**Reading a table of volume per atom, formation energy and density for crystals of four elements**

We calculated the volume per atom, formation energy and density of 10 crystals of four elements with revPBE, running the calculations in SIESTA. The table gathers the results. Note the difference in origin: the mean atomic mass follows from the formula, not from the calculations.

```json
[
  {"crystal": "Na2YAuI6 (Fm-3m)", "volume per atom (Å³)": 43.480, "formation energy (eV/atom)": -1.096, "mean atomic mass (u)": 109.3, "density (g/cm³)": 4.18},
  {"crystal": "Na2YAuCl6 (Fm-3m)", "volume per atom (Å³)": 30.537, "formation energy (eV/atom)": -1.639, "mean atomic mass (u)": 54.5, "density (g/cm³)": 2.96},
  {"crystal": "Na2YAuF6 (Fm-3m)", "volume per atom (Å³)": 19.849, "formation energy (eV/atom)": -2.697, "mean atomic mass (u)": 44.6, "density (g/cm³)": 3.73},
  {"crystal": "Al8Ag2PtRu (C2)", "volume per atom (Å³)": 17.014, "formation energy (eV/atom)": -0.205, "mean atomic mass (u)": 60.6, "density (g/cm³)": 5.92},
  {"crystal": "ZrTi2PdSi4 (Pm)", "volume per atom (Å³)": 16.267, "formation energy (eV/atom)": -0.594, "mean atomic mass (u)": 50.7, "density (g/cm³)": 5.18},
  {"crystal": "NiPt3Si2Ge2 (Pm)", "volume per atom (Å³)": 15.725, "formation energy (eV/atom)": -0.469, "mean atomic mass (u)": 105.7, "density (g/cm³)": 11.16},
  {"crystal": "ZrHfPb2O6 (P4/mmm)", "volume per atom (Å³)": 14.789, "formation energy (eV/atom)": -2.421, "mean atomic mass (u)": 78.0, "density (g/cm³)": 8.76},
  {"crystal": "SrCuOF (P4/nmm)", "volume per atom (Å³)": 14.409, "formation energy (eV/atom)": -2.122, "mean atomic mass (u)": 46.5, "density (g/cm³)": 5.36},
  {"crystal": "VCoNi3Mo (C2)", "volume per atom (Å³)": 12.088, "formation energy (eV/atom)": -0.108, "mean atomic mass (u)": 63.7, "density (g/cm³)": 8.74},
  {"crystal": "VCo2Ni2Mo (C2)", "volume per atom (Å³)": 12.039, "formation energy (eV/atom)": -0.059, "mean atomic mass (u)": 63.7, "density (g/cm³)": 8.78}
]
```

As a rough rule, crystals with a larger volume per atom tend to have a lower density. NiPt3Si2Ge2 and VCoNi3Mo run against this tendency. NiPt3Si2Ge2 has the larger volume per atom of the two (15.725 Å³ and 12.088 Å³), while its density is higher (11.16 g/cm³ and 8.74 g/cm³). The higher density of NiPt3Si2Ge2 comes from the mass of its atoms. They average 105.7 u, against 63.7 u for VCoNi3Mo, and this more than makes up for the larger volume per atom of NiPt3Si2Ge2. Group the crystals by whether they contain sodium. The 3 that do have a mean volume per atom of 31.289 Å³, the others one of 14.619 Å³. The largest volume per atom belongs to Na2YAuI6 (43.480 Å³), the smallest to VCo2Ni2Mo (12.039 Å³).